### Table of surface energy and mean nearest-neighbour distance for films with (010) faces that contain boron

The table below lists the surface energy and mean nearest-neighbour distance of 10 films with (010) faces that contain boron, as calculated with PET-OMat-S in UPET.

\begin{tabular}{lrrrr}
\hline
crystal & crystal structure & film & surface energy (J/m²) & mean nearest-neighbour distance (Å) \\
\hline
FeB4(010) & Pnnm & 7.9 Å & 3.808 & 1.743 \\
VCr3B3C(010) & Amm2 & 4.4 Å & 3.580 & 1.906 \\
NbMnB2(010) & Amm2 & 6.4 Å & 3.092 & 1.965 \\
Mn2WB4(010) & Immm & 7.7 Å & 2.959 & 1.954 \\
FeCoB2(010) & Pmc2\_1 & 11.8 Å & 2.939 & 1.936 \\
CoNiB(010) & Ima2 & 9.8 Å & 2.877 & 2.032 \\
CrAlB3(010) & Cm & 4.4 Å & 2.316 & 1.869 \\
AlBP2(010) & Cm & 6.6 Å & 0.816 & 2.008 \\
Al2In2BP5(010) & Cm & 5.8 Å & 0.685 & 2.231 \\
AlInB2Sb4(010) & Cm & 10.1 Å & 0.281 & 2.406 \\
\hline
\end{tabular}

The mean nearest-neighbour distances range from 1.743 Å for FeB4(010) to 2.406 Å for AlInB2Sb4(010). When the crystals are compared in pairs, the one with the larger mean nearest-neighbour distance usually has the lower surface energy. This does not hold for NbMnB2(010) compared with CrAlB3(010). With a larger mean nearest-neighbour distance, 1.965 Å versus 1.869 Å, NbMnB2(010) nonetheless has a higher surface energy, 3.092 J/m² versus 2.316 J/m².